This table collects 14 crystals of space group Pm-3m together with their shear modulus, Debye temperature and volume per atom. The values come from calculations with CHGNet 0.3.0, run in the chgnet package.

| crystal | shear modulus (GPa) | elastic Debye temperature (K) | volume per atom (Å³) |
|---|---|---|---|
| Mg3ZnO4 | 71.0 | 630.05 | 9.776 |
| Mg3NiO4 | 69.2 | 630.61 | 9.520 |
| Mg3CuO4 | 65.9 | 609.91 | 9.589 |
| Hf4CN3 | 65.5 | 325.59 | 11.878 |
| MgCd3O4 | 43.5 | 359.68 | 12.870 |
| NdRh3B | 26.7 | 221.96 | 15.510 |
| CeRh3B | 23.4 | 209.17 | 15.278 |
| LaRh3B | 19.2 | 190.73 | 15.790 |
| Sr3PbO | 16.3 | 186.09 | 28.423 |
| Sr3BiAs | 10.1 | 145.13 | 39.560 |
| KNa3H4 | 9.6 | 340.08 | 15.684 |
| Ba3PbO | 8.9 | 124.56 | 34.214 |
| Sr3BiP | 8.0 | 135.13 | 38.307 |
| Sr3BiN | 7.5 | 127.11 | 28.991 |

There is a tendency here: a larger volume per atom usually goes along with a lower Debye temperature. Here is one case that does not fit: the volume per atom is 39.560 Å³ for Sr3BiAs and 34.214 Å³ for Ba3PbO, while the Debye temperature is 145.13 K for Sr3BiAs and 124.56 K for Ba3PbO, so Sr3BiAs has the higher Debye temperature of the two. For Sr3BiN 28.991 Å³, Sr3BiP 38.307 Å³, Sr3BiAs 39.560 Å³, where one element moves down its group and the rest stays the same, the volume per atom grows from each crystal to the next.